The table lists Poisson's ratio, transverse speed of sound and longitudinal speed of sound for 10 crystals of space group P3m1. All values were calculated with PET-OMAD-S in UPET.

```
crystal	Poisson's ratio	transverse speed of sound (km/s)	longitudinal speed of sound (km/s)
AlGaSbAs	0.2760	2.46	4.43
Y2GaN3	0.3813	2.48	5.66
Al3SbAs2	0.2708	2.89	5.15
TaNbN2	0.3240	3.16	6.19
AlB2SbAs2	0.2487	3.31	5.73
HfNbCN	0.2660	3.65	6.46
WMoN2	0.2753	3.83	6.88
TaNbCN	0.2634	3.84	6.77
B3SbAsP	0.2020	4.37	7.16
TiNbAlC	0.2079	4.45	7.33
```

The highest longitudinal speed of sound is found for TiNbAlC (7.33 km/s), the lowest for AlGaSbAs (4.43 km/s). A tendency is seen: as the transverse speed of sound rises, the longitudinal speed of sound mostly rises with it. The trend is not followed by Al3SbAs2 and Y2GaN3. The transverse speed of sound of Al3SbAs2 is higher (2.89 km/s, against 2.48 km/s for Y2GaN3), while the longitudinal speed of sound of Al3SbAs2, at 5.15 km/s, is lower than the 5.66 km/s of Y2GaN3. With almost equal transverse speed of sound, 2.46 km/s for AlGaSbAs and 2.48 km/s for Y2GaN3, the two still differ clearly in longitudinal speed of sound (4.43 km/s and 5.66 km/s).